Here are 15 crystals that contain tellurium, each with its formation energy and volume per atom as calculated using PBE in the unnamed code.

```
crystal,structure,formation energy (eV/atom),volume per atom (Å³)
Ge2TeS,P4/mmm,-0.05,23.973
Hg3TeS2,P3m1,-0.12,30.034
InSbTeS2,Imm2,-0.15,34.468
GaAgTeSe,P4/mmm,-0.16,23.302
In2GeTe2S2,I-4m2,-0.17,26.417
ZnSn3Te4,Pm-3m,-0.22,30.784
Zn3Cd3Te5S,Pmmm,-0.23,25.255
HgZnTe2,P-4m2,-0.30,32.992
Mg2ZnCd4HgTe8,Imm2,-0.52,34.959
Cd6TeSe5,P3m1,-0.59,30.798
MgZnTe2,P-4m2,-0.66,31.968
NaLiSc2Te4,P4/mmm,-1.03,26.590
Na4MgTe2Br2,I4/mmm,-1.10,28.200
PrSbTe,P4/nmm,-1.21,30.124
BaLiPrTeO6,F-43m,-2.17,12.980
```

In this table, the formation energy does not rise or fall in any consistent way with the volume per atom. The formation energy spans the range from −2.17 eV/atom for BaLiPrTeO6 to −0.05 eV/atom for Ge2TeS.